Computed density, mean nearest-neighbour distance and formation energy across crystals of space group I-4m2

Calculated density, mean nearest-neighbour distance and formation energy are given for 9 crystals of space group I-4m2, using PET-OMat-S as implemented in UPET 0.3.1. Unlike the other columns, the mean atomic mass comes from the formula alone.

```
crystal	density (g/cm³)	mean nearest-neighbour distance (Å)	mean atomic mass (u)	formation energy (eV/atom)
Si4PbC5	5.32	1.9426	38	0.19
ErCoAgB2	9.39	2.1768	71	-0.09
CoNi2Si3Ge3	6.20	2.3933	53	-0.25
NbNiRuSi2	7.30	2.4249	62	-0.48
AlGa2In2As5	4.93	2.5370	77	-0.31
LaCoNiGe2	7.63	2.5536	80	-0.62
Ga2InSb3	5.33	2.7331	103	-0.12
CsGa3	5.22	2.8833	86	-0.16
SnSb2Te4	6.04	3.0521	125	-0.09
```

Mean nearest-neighbour distances range from 1.9426 Å for Si4PbC5 to 3.0521 Å for SnSb2Te4. In general, mean nearest-neighbour distance and mean atomic mass rise together in this set. This does not hold for CoNi2Si3Ge3 and ErCoAgB2: CoNi2Si3Ge3 has the larger mean nearest-neighbour distance (2.3933 Å against 2.1768 Å), but its mean atomic mass is lower (53 u against 71 u).